Computed values for crystals that contain nitrogen: bulk modulus, minimum optical phonon frequency and Debye temperature

For 9 crystals that contain nitrogen I ran LDA calculations in SIESTA. The table shows the resulting bulk modulus, minimum optical phonon frequency and Debye temperature.

| crystal | structure | bulk modulus (GPa) | min. optical phonon at Γ (cm⁻¹) | elastic Debye temperature (K) |
|---|---|---|---|---|
| B2PN | Cm | 195.9 | 274.59 | 942.4 |
| V4CN3 | Cmmm | 345.3 | 117.61 | 899.2 |
| VWN2 | P-3m1 | 400.5 | 215.43 | 725.0 |
| TaVN2 | P-3m1 | 365.9 | 224.27 | 701.5 |
| HfMoN2 | P-3m1 | 329.7 | 159.77 | 637.5 |
| Ca2MgAsN | P4/mmm | 79.1 | 60.15 | 537.8 |
| Zr3CN | R3c | 206.8 | 135.46 | 525.1 |
| LiAgSnN2 | P-4m2 | 106.5 | 41.77 | 372.3 |
| CuTeCN | P6_3mc | 47.1 | 15.25 | 208.8 |

As a rough trend, the entries with a higher bulk modulus also have a higher minimum optical phonon frequency. It doesn't hold for every pair. For V4CN3 I get a bulk modulus of 345.3 GPa and a minimum optical phonon frequency of 117.61 cm⁻¹, for B2PN a bulk modulus of 195.9 GPa and a minimum optical phonon frequency of 274.59 cm⁻¹, so V4CN3 has the higher bulk modulus but its minimum optical phonon frequency is lower.

These results don't settle whether each crystal can be made, and some of them are purely hypothetical.